## Computed effective electron masses for crystals of four elements

We ran SCAN+rVV10 in VASP 6.6.1 on 7 crystals of four elements. What came out is the effective electron masses you see in the table. One thing to know: the crystal structures came from an earlier relaxation with HSE06. The mean atomic mass is here for reference. It's fixed by the formula, not computed.

```json
[
  {"crystal": "Cs2AgBiCl6", "structure": "Fm-3m", "mean atomic mass (u)": 79.54, "electron mass (mₑ)": 0.4},
  {"crystal": "Li2HgSiSe4", "structure": "Aem2", "mean atomic mass (u)": 69.80, "electron mass (mₑ)": 0.3},
  {"crystal": "Li2HgSiSe4", "structure": "Ama2", "mean atomic mass (u)": 69.80, "electron mass (mₑ)": 0.1},
  {"crystal": "Sr2ScBiO6", "structure": "R-3", "mean atomic mass (u)": 52.52, "electron mass (mₑ)": 0.6},
  {"crystal": "MgZn2CdS4", "structure": "I-42m", "mean atomic mass (u)": 49.46, "electron mass (mₑ)": 0.2},
  {"crystal": "Zn4SiGe3O12", "structure": "R3", "mean atomic mass (u)": 34.97, "electron mass (mₑ)": 0.3},
  {"crystal": "Zn4Si3GeO12", "structure": "R3", "mean atomic mass (u)": 30.52, "electron mass (mₑ)": 0.3}
]
```

The mean atomic mass doesn't tell you much about the effective electron mass here. They aren't related in any clear way. The effective electron mass runs from 0.1 mₑ for Li2HgSiSe4 (Ama2) up to 0.6 mₑ for Sr2ScBiO6.